## Calculated change in volume per atom, distance to the site's neighbours and substitution energy of point defects in crystals that contain ruthenium

Below are 18 point defects in crystals that contain ruthenium. For each one, unnamed-code calculations at the PBEsol level give the change in volume per atom, distance to the site's neighbours and substitution energy shown.

| crystal | crystal structure | defect | change in volume (%) | mean distance to neighbours (Å) | substitution energy (eV) |
|---|---|---|---|---|---|
| Ru2B3 | P6_3/mmc | Fe-doped, cell of 40 atoms | -0.97 | 2.1092 | 0.3 |
| YAlRu3Si | P-6m2 | Sc-doped, cell of 36 atoms | -0.54 | 3.2740 | 0.7 |
| Ru | fcc | Cu-doped, cell of 27 atoms | -0.34 | 2.6883 | 0.5 |
| TiNbAl2Ru4 | R-3m | Ge-doped, cell of 32 atoms | -0.01 | 2.6279 | 0.1 |
| SrRu2O6 | P-31m | N-doped, cell of 27 atoms | 0.07 | 1.8052 | 2.8 |
| RuMo | WC type | W-doped, cell of 36 atoms | 0.08 | 2.7270 | 0.0 |
| Al2Ru | Fddd | Ir-doped, cell of 48 atoms | 0.20 | 2.6564 | 0.1 |
| RuSi | P2_13 | Re-doped, cell of 32 atoms | 0.37 | 2.6945 | 0.9 |
| Ti2TaNbRu4 | P4/mmm | Hf-doped, cell of 32 atoms | 0.44 | 2.7080 | -0.8 |
| Ru7Mo | Cmm2 | Ta-doped, cell of 32 atoms | 0.51 | 2.7050 | -0.5 |
| RuWSi | P-62m | Ge-doped, cell of 27 atoms | 0.57 | 2.3806 | 1.1 |
| AlRu | CsCl type | Pt-doped, cell of 32 atoms | 0.78 | 2.5976 | 1.8 |
| Al4NiRu3 | Im-3m | Pd-doped, cell of 32 atoms | 0.85 | 2.6067 | -0.6 |
| SrRuO3 | Imma | F-doped, cell of 30 atoms | 0.87 | 2.1216 | -0.6 |
| KLaRu2O6 | Amm2 | Sb-doped, cell of 30 atoms | 1.85 | 2.0263 | -1.2 |
| RuO2 | Pa-3 | S-doped, cell of 48 atoms | 1.86 | 2.1252 | 2.4 |
| Ru4Si3Ge | R3 | Sb-doped, cell of 32 atoms | 2.22 | 2.8076 | 2.1 |
| Sr2RuO4 | I4/mmm | P-doped, cell of 35 atoms | 3.30 | 2.2384 | 5.2 |

The substitution energy ranges from -1.2 eV for Sb-doped KLaRu2O6 up to 5.2 eV for P-doped Sr2RuO4. Knowing the distance to the site's neighbours of a crystal here tells you little about its substitution energy. The defects here are neutral, and the pure elements serve as the reference for the exchanged atoms.